### Overview of the Poisson's ratio, Debye temperature and longitudinal speed of sound of crystals of space group Pm-3m

I computed the Poisson's ratio, Debye temperature and longitudinal speed of sound of 18 crystals of space group Pm-3m at the PBEsol level with VASP 6.6.1, and the table below summarizes the values.

| crystal | Poisson's ratio | elastic Debye temperature (K) | longitudinal speed of sound (km/s) |
|---|---|---|---|
| Sc3TiN4 | 0.192 | 930.31 | 10.1 |
| Sc4SeN3 | 0.208 | 694.51 | 8.3 |
| Na3LiH4 | 0.160 | 593.14 | 6.6 |
| ScCo3C | 0.300 | 583.78 | 7.2 |
| Lu3TiN4 | 0.182 | 560.45 | 6.3 |
| MgCu3O4 | 0.352 | 509.26 | 6.6 |
| Ca3GeN | 0.225 | 422.78 | 6.0 |
| La4AsN3 | 0.255 | 357.57 | 5.2 |
| Li3AgF4 | 0.362 | 350.63 | 5.1 |
| Sr3CdF8 | 0.328 | 345.50 | 5.1 |
| Ca3GeP | 0.248 | 324.16 | 5.3 |
| Ti3InN | 0.405 | 321.56 | 5.8 |
| S | 0.410 | 319.27 | 6.1 |
| Ge4Te3Se | 0.192 | 301.22 | 4.3 |
| Sc3PbSe4 | 0.294 | 288.83 | 4.5 |
| Ca3GeAs | 0.259 | 279.75 | 4.7 |
| CsK3H4 | 0.210 | 237.98 | 3.5 |
| CsNa3Cl4 | 0.288 | 216.07 | 3.7 |

The lowest longitudinal speed of sound in this set is that of CsK3H4 (3.5 km/s), and the highest is that of Sc3TiN4 (10.1 km/s). As a rule, though with some exceptions, I find a higher longitudinal speed of sound for crystals whose Debye temperature is higher. The tendency does not hold for La4AsN3 and S. The Debye temperature of La4AsN3 is higher (357.57 K, against 319.27 K for S). Its longitudinal speed of sound is lower (5.2 km/s, against 6.1 km/s). The longitudinal speed of sound decreases monotonically along Ca3GeN 6.0 km/s, Ca3GeP 5.3 km/s, Ca3GeAs 4.7 km/s, where only one element changes down a group. Of the crystals in the table, 4 contain scandium. Their mean longitudinal speed of sound is 7.5 km/s, while that of the others is 5.3 km/s.